**Point defects in crystals that contain nitrogen: change in volume per atom and distance to the site's neighbours**

This table contains calculated values of the change in volume per atom and distance to the site's neighbours for 11 point defects in crystals that contain nitrogen. The calculations were made with PET-OMat-S in UPET.

| crystal | crystal structure | defect | change in volume (%) | mean distance to neighbours (Å) |
|---|---|---|---|---|
| InAlN2 | R3m | 25% C | 3.5 | 2.0992 |
| CdGeN2 | P3m1 | 12.5% C | 0.3 | 1.8590 |
| ScN | rock salt | 12.5% Zr | 0.5 | 2.2507 |
| Mg2PN3 | Cmc2_1 | As-doped, cell of 36 atoms | 6.3 | 2.1824 |
| YSc3Al3N7 | R3m | 14.3% Si | 9.0 | 2.8293 |
| Ti2N | I4_1/amd | 10% C | 0.6 | 2.0917 |
| YSc5N6 | P2/m | S-doped, cell of 24 atoms | 4.0 | 2.4548 |
| Ta2NbN3 | P-6 | Zr-doped, cell of 36 atoms | 0.5 | 2.1105 |
| Hf2CN | R-3m | 12.5% Ti | -1.9 | 2.2629 |
| TaNbN2 | P-6m2 | V-doped, cell of 36 atoms | -1.0 | 2.1734 |
| ZrMoN2 | P-6m2 | Hf-doped, cell of 36 atoms | -0.2 | 2.2679 |

The change in volume per atom and the distance to the site's neighbours do not appear to be related in any clear way here. The largest distance to the site's neighbours in the table is found for YSc3Al3N7 with 14.3% Si (2.8293 Å), the smallest for CdGeN2 with 12.5% C (1.8590 Å). The 3 crystals that contain scandium have a mean distance to the site's neighbours of 2.5116 Å, the others one of 2.1309 Å.